Calculations with MACE-MPA-0+D3(BJ) in MACE 0.3.16 gave the density and mean nearest-neighbour distance of 16 crystals of 5 elements shown in the table. Mean atomic masses are obtained from the formulas and are independent of the calculations.

```
crystal	structure	density (g/cm³)	mean nearest-neighbour distance (Å)	mean atomic mass (u)
BaZrHfPbO6	Pmmm	8.0	2.2573	71
La2Y2Sc3AlO12	P-4	5.5	2.0646	40
NaLi2C3N3O3	Cm	1.8	1.4590	14
ZrHfTiSiO8	P2	5.4	1.8885	39
Ba4Hf2TiSnO12	I4/mmm	7.4	2.2072	63
MgCd3TeSe2S	Pm	4.9	2.5853	85
Hf4As2BrClO4	P1	9.1	2.2576	87
BaNa2MgP2O8	P-3	3.8	1.7961	28
CaZrTiPbO6	Pm	5.8	2.0197	48
ZrTiSi2N4O2	P1	3.3	1.7172	28
NaLiTaNbO6	C2	5.1	2.0120	40
Sr4ZrHfSn2O12	I4/m	6.4	2.1780	52
HfTiSn3Se5S5	P3m1	5.5	2.5929	76
Y4Cu4SeS3O4	I4mm	5.8	2.3149	53
LaTiAlPbO6	F-43m	7.4	2.0776	52
Sc2AlGa3PN5	P3	4.5	1.9847	36
```

Crystals with a higher mean atomic mass tend to have a larger mean nearest-neighbour distance. BaZrHfPbO6 and Y4Cu4SeS3O4 do not follow this tendency. The mean atomic mass of BaZrHfPbO6 is higher (71 u vs. 53 u), yet its mean nearest-neighbour distance is smaller than that of Y4Cu4SeS3O4 (2.2573 Å vs. 2.3149 Å). Mean nearest-neighbour distance ranges from 1.4590 Å for NaLi2C3N3O3 to 2.5929 Å for HfTiSn3Se5S5.